### Table of product of resistivity and mean free path, minimum optical phonon frequency, density of states near the Fermi level and Drude plasma energy: crystals that contain tin

Using the unnamed code, the product of resistivity and mean free path, minimum optical phonon frequency, density of states near the Fermi level and Drude plasma energy of 14 crystals that contain tin were calculated with PBEsol. The results are set out in the table below.

| crystal | resistivity × mean free path (×10⁻¹⁶ Ω m²) | min. optical phonon at Γ (cm⁻¹) | DOS within 0.2 eV of the Fermi level (states/eV per atom) | Drude plasma energy (eV) |
|---|---|---|---|---|
| InCu4Sn (F-43m) | 13.24 | 56 | 0.2 | 6.2 |
| AgAu2Sn (P4/mmm) | 11.73 | 60 | 0.3 | 7.0 |
| CuAuSn2 (P-3m1) | 9.77 | 84 | 0.3 | 7.8 |
| InCuSn (half-Heusler) | 9.56 | 121 | 0.4 | 7.8 |
| In2Ag2SnSb (P-4m2) | 12.44 | 40 | 0.4 | 6.5 |
| NiCuSn (I4mm) | 9.34 | 140 | 0.4 | 6.4 |
| PtSnO2 (R-3m) | 14.05 | 88 | 0.4 | 4.5 |
| NiAuSn4 (P4/mmm) | 10.61 | 60 | 0.4 | 6.6 |
| PdSn (NiAs type) | 9.29 | 110 | 0.5 | 7.3 |
| In5Sn (C2) | 8.12 | 30 | 0.5 | 9.0 |
| NiPdSn2 (P-3m1) | 9.22 | 135 | 0.5 | 6.9 |
| AuPd2Sn (P3m1) | 11.49 | 49 | 0.5 | 5.3 |
| In2Ni3Sn (P-6m2) | 12.80 | 78 | 0.5 | 4.8 |
| YSn3 (Cu3Au type) | 9.00 | 75 | 0.5 | 7.5 |

Looking down the column for minimum optical phonon frequency, we find the highest value for NiCuSn (140 cm⁻¹) and the lowest for In5Sn (30 cm⁻¹). Ordering the crystals by minimum optical phonon frequency does not bring any evident order to their product of resistivity and mean free path. The 4 crystals that contain nickel have a mean minimum optical phonon frequency of 103 cm⁻¹, the others one of 71 cm⁻¹.